**The shear modulus and transverse speed of sound of crystals of space group P1 from calculation**

I ran MACE-MPA-0 calculations in MACE 0.3.16 for 11 crystals of space group P1, and the table gives their shear modulus and transverse speed of sound.

| crystal | shear modulus (GPa) | transverse speed of sound (km/s) |
|---|---|---|
| Co2NiCu3Ir2 | 78.78 | 2.5 |
| Y2TaNbO8 | 70.84 | 3.3 |
| TiSi2GeN4O2 | 50.76 | 3.9 |
| ZrHf2Ge3N8 | 49.36 | 2.6 |
| KNaLi6Pb2O8 | 28.85 | 2.5 |
| MgZn3Cd4O8 | 28.10 | 2.2 |
| Ba4Si3GeO12 | 27.69 | 2.5 |
| Zn2CdSe2S | 21.63 | 2.1 |
| Zn12Te10SeS | 21.17 | 2.0 |
| ZnCd2Hg3Te6 | 13.82 | 1.5 |
| GaBiSb2Se6 | 5.69 | 1.1 |

The transverse speed of sound and the shear modulus tend to move together in this set: crystals with a higher transverse speed of sound usually have a higher shear modulus. TiSi2GeN4O2 does not follow this: its transverse speed of sound is higher than that of Co2NiCu3Ir2 (3.9 km/s against 2.5 km/s), yet its shear modulus is lower (50.76 GPa against 78.78 GPa).

The highest shear modulus in the table belongs to Co2NiCu3Ir2 (78.78 GPa), the lowest to GaBiSb2Se6 (5.69 GPa). For the crystals that contain selenium, 3 in all, the mean shear modulus comes to 16.16 GPa, against 43.52 GPa for the remaining ones.